For this report I calculated the density of states near the Fermi level and formation energy of 8 crystals that contain tin, using PBEsol in SIESTA 5.4.2, and the results are gathered in the table below. It should be said that the mean atomic mass is taken from the formula and is not an output of the calculations.

```
crystal    structure  mean atomic mass (u)  DOS within 0.2 eV of the Fermi level (states/eV per atom)  formation energy (eV/atom)
Si5SnC4           Cm                  30.7                                                        0.2                       0.525
AuSn          P4/mmm                 157.8                                                        0.4                      −0.053
Ni2AuSn       P4/mmm                 108.3                                                        0.6                      −0.095
Mg2AgSn2    I4_1/amd                  78.8                                                        0.4                      −0.103
Pt7Sn          Fm-3m                 185.5                                                        1.1                      −0.178
Zn3SnS4         Cmmm                  55.4                                                        0.2                      −0.653
LaSn2           Cmmm                 125.4                                                        0.5                      −0.706
Ca2NbSnO6     P4/mmm                  38.8                                                        0.3                      −2.489
```

Crystals whose density of states near the Fermi level is higher mostly turn out to have a higher mean atomic mass as well. Ni2AuSn goes against this. Its density of states near the Fermi level is higher than that of AuSn (0.6 states/eV per atom against 0.4 states/eV per atom), yet its mean atomic mass is lower (108.3 u against 157.8 u).